I computed Fermi velocities for 8 crystals that contain titanium with PBE, using FLEUR. The results are in the table. Before computing the values, I relaxed the structures with PBEsol. I took the mean atomic mass from the formula, not from the calculations.

\begin{tabular}{lrrr}
\hline
crystal & structure & mean atomic mass (u) & mean Fermi velocity (×10⁵ m/s) \\
\hline
TiS & WC type & 40.0 & 2.214 \\
TiS2 & fluorite & 37.3 & 2.496 \\
TiH2 & I4/mmm & 16.6 & 2.524 \\
TiSi & NiAs type & 38.0 & 3.008 \\
LiTi2 & I4/mmm & 34.2 & 3.009 \\
TiSi & rock salt & 38.0 & 3.494 \\
TiGe & rock salt & 60.2 & 3.601 \\
TiAl3 & I4/mmm & 32.2 & 4.603 \\
\hline
\end{tabular}

TiAl3 has the highest Fermi velocity in the table, 4.603 ×10⁵ m/s. TiS has the lowest, 2.214 ×10⁵ m/s. The mean atomic mass and the Fermi velocity show no clear connection here. The mean atomic mass hardly differs between TiS2 (37.3 u) and TiSi (rock salt) (38.0 u). The Fermi velocity does: 2.496 ×10⁵ m/s against 3.494 ×10⁵ m/s.